# Calculated surface energy and mean nearest-neighbour distance for films that contain magnesium

The table lists the surface energy and mean nearest-neighbour distance of 10 films that contain magnesium, calculated with MACE-MPA-0 in MACE.

```
crystal           crystal structure    film  surface energy (J/m²)  mean nearest-neighbour distance (Å)
MgNiO2(11-20)                  R-3m   6.0 Å                   1.92                               2.0247
MgZnSe2(10-10)               P6_3mc   3.6 Å                   0.27                               2.4234
Mg3ZnS4(110)                 P4/mmm  12.7 Å                   0.35                               2.5290
MgS(110)                  rock salt  20.1 Å                   0.81                               2.5594
MgNi2Sn(110)                Heusler   6.6 Å                   1.02                               2.5970
MgRh(110)                 CsCl type   8.8 Å                   1.47                               2.6932
Mg3SnPb2Se6(010)               C2/m  18.5 Å                   0.32                               2.7795
Ba2MgAs2(100)                Cmc2_1   9.1 Å                   0.70                               2.8743
Mg4InSb(11-20)                 R-3m   7.1 Å                   0.48                               2.8967
Mg3Cd(0001)                P6_3/mmc  10.2 Å                   0.56                               3.1309
```

Of all entries, MgNiO2(11-20) has the highest surface energy, at 1.92 J/m², and MgZnSe2(10-10) the lowest, at 0.27 J/m². Here the mean nearest-neighbour distance does not follow the surface energy in any obvious way.